We consider here 11 crystals that contain thallium, whose maximum atomic spin moment and volume per atom were computed with PBE in VASP and are listed in the table that follows. It should be borne in mind that the mean atomic mass follows from the formula rather than from the calculations.

```
crystal      structure  mean atomic mass (u)  max. spin moment of an atom (μB)  volume per atom (Å³)
K3Mn2Tl           Cmce                    72                               3.9                 39.82
La2Tl10Fe       I4/mmm                   183                               2.5                 32.11
Tl2Fe2As          Fmm2                   119                               2.6                 21.77
TlFe2Sb2          I4cm                   112                               2.2                 21.17
ZrCrTl        P6_3/mmc                   116                               3.3                 20.26
V3Tl9Pd10         C2/m                   139                               2.4                 19.21
TlFe3S3         P6_3/m                    67                               2.0                 19.13
Zr3Tl3Co2Rh      P-62c                   123                               0.0                 19.01
K2CrTlF6         Fm-3m                    45                               2.8                 18.76
V9TlGe2           Pmmm                    67                               0.0                 14.24
TlNiO3             R3c                    62                               0.4                 11.14
```

In most cases, the crystal with the larger maximum atomic spin moment of a given pair is also the one with the larger volume per atom. Compare K2CrTlF6 with TlFe2Sb2: the maximum atomic spin moment is larger for K2CrTlF6 (2.8 μB, against 2.2 μB), whereas the volume per atom is smaller (18.76 Å³, against 21.17 Å³).